Effective electron mass and band gap for a set of crystals of four elements

For 11 crystals of four elements, I calculated the effective electron mass and band gap with revPBE+D3(BJ) in CP2K. The results are in the table below. For the structures themselves, I relied on an earlier relaxation with PBEsol. The mean atomic mass follows from the formula alone and was not calculated.

| crystal | structure | mean atomic mass (u) | electron mass (mₑ) | band gap (eV) |
|---|---|---|---|---|
| BaSr3HF7 | Amm2 | 45 | 1.73 | 5.101 |
| Sr3CaHF7 | Amm2 | 36 | 1.47 | 5.345 |
| Sr3MgHF7 | Amm2 | 35 | 1.40 | 4.595 |
| La4AlCuO8 | C2/m | 55 | 1.18 | 0.391 |
| La4GaCuO8 | C2/m | 58 | 1.10 | 0.497 |
| Si2Bi3PO14 | P1 | 47 | 0.69 | 0.683 |
| KNaMgF4 | I4mm | 23 | 0.57 | 6.552 |
| AlIn2Cu3O6 | C2/m | 45 | 0.55 | 0.611 |
| BaSr3Si4N8 | Cm | 39 | 0.44 | 2.919 |
| Si3GeSn2N8 | Pm | 36 | 0.35 | 2.198 |
| KGaTeS | R3m | 67 | 0.14 | 0.784 |

- The largest effective electron mass belongs to BaSr3HF7 (1.73 mₑ), and the smallest effective electron mass to KGaTeS (0.14 mₑ).
- I see no clear relation between the effective electron mass and the band gap in this table.
- The 3 crystals that contain hydrogen have a mean effective electron mass of 1.53 mₑ, the others one of 0.63 mₑ.